# Crystals that contain silicon: densities of states near the Fermi level

The following table gives the densities of states near the Fermi level for 11 crystals that contain silicon. The values are results of LDA (VWN) calculations run in FLEUR. All calculations used structures that had previously been relaxed with PBE. Mean atomic masses are also listed. They follow from the formula of each crystal rather than from the calculations.

| crystal | structure | mean atomic mass (u) | DOS within 0.2 eV of the Fermi level (states/eV per atom) |
|---|---|---|---|
| TiSi | Pnma | 38.0 | 0.3 |
| HfTiSi4 | F222 | 56.4 | 0.4 |
| BaEuSi4 | P-3m1 | 66.9 | 0.5 |
| TiTaSiGe | Pmmm | 82.4 | 0.5 |
| YSi | Cmcm | 58.5 | 0.5 |
| W2MoSi4Ge2 | Cm | 80.1 | 0.1 |
| TiVSi2 | Cmmm | 38.7 | 0.7 |
| Pd5PtSi3 | Amm2 | 90.2 | 0.2 |
| SiPb3Se | P3m1 | 145.7 | 0.4 |
| LiCuSi2B2 | P-3m1 | 24.7 | 0.2 |
| CrWSiN | Pmm2 | 69.5 | 0.6 |

Comparing the columns for mean atomic mass and density of states near the Fermi level reveals no consistent trend. The highest density of states near the Fermi level in the table belongs to TiVSi2 (0.7 states/eV per atom), whereas the lowest density of states near the Fermi level is found for W2MoSi4Ge2 (0.1 states/eV per atom).

Whether all of these crystals can actually be made is not addressed by calculations of this kind. Several exist only on paper.